## Maximum atomic spin moment and density of states near the Fermi level across films with (111) faces that contain nickel

Here are maximum atomic spin moment and density of states near the Fermi level for 10 films with (111) faces that contain nickel. All values come from PBE calculations run in FLEUR. The crystal structures were relaxed beforehand with PBEsol.

```
crystal         crystal structure                     film  max. spin moment of an atom (μB)  DOS within 0.2 eV of the Fermi level (states/eV per atom)
MnNi3(111)             Cu3Au type                    8.1 Å                               3.5                                                       1.17
Fe2Ni3Pt3(111)                  –   8 Å, Pt at the surface                               2.9                                                       0.75
Fe2Ni3Pd3(111)                  –   8 Å, Pd at the surface                               3.0                                                       0.75
Ni3Cu(111)             Cu3Au type                    4.0 Å                               0.6                                                       1.34
FeNi3(111)             Cu3Au type                    8.1 Å                               2.9                                                       0.80
Fe3Ni(111)             Cu3Au type                    8.0 Å                               2.7                                                       1.22
Fe3Ni2Mo3(111)                  –   8 Å, Mo at the surface                               1.6                                                       1.11
Fe3Ni2Pt3(111)                  –   8 Å, Pt at the surface                               2.7                                                       0.83
Ni6CuPt(111)                    –   8 Å, Pt at the surface                               0.6                                                       1.51
Ni2Au3(111)                     –  12 Å, Ni at the surface                               0.7                                                       1.43
```

Among the crystals, 6 contain iron. Their mean density of states near the Fermi level is 0.91 states/eV per atom, against 1.36 states/eV per atom for the remaining ones. In most cases the crystal with the higher density of states near the Fermi level has the smaller maximum atomic spin moment. Compare MnNi3(111) with Fe2Ni3Pt3(111): density of states near the Fermi level is 1.17 states/eV per atom and 0.75 states/eV per atom, maximum atomic spin moment is 3.5 μB and 2.9 μB. So MnNi3(111) has the higher density of states near the Fermi level but the larger maximum atomic spin moment.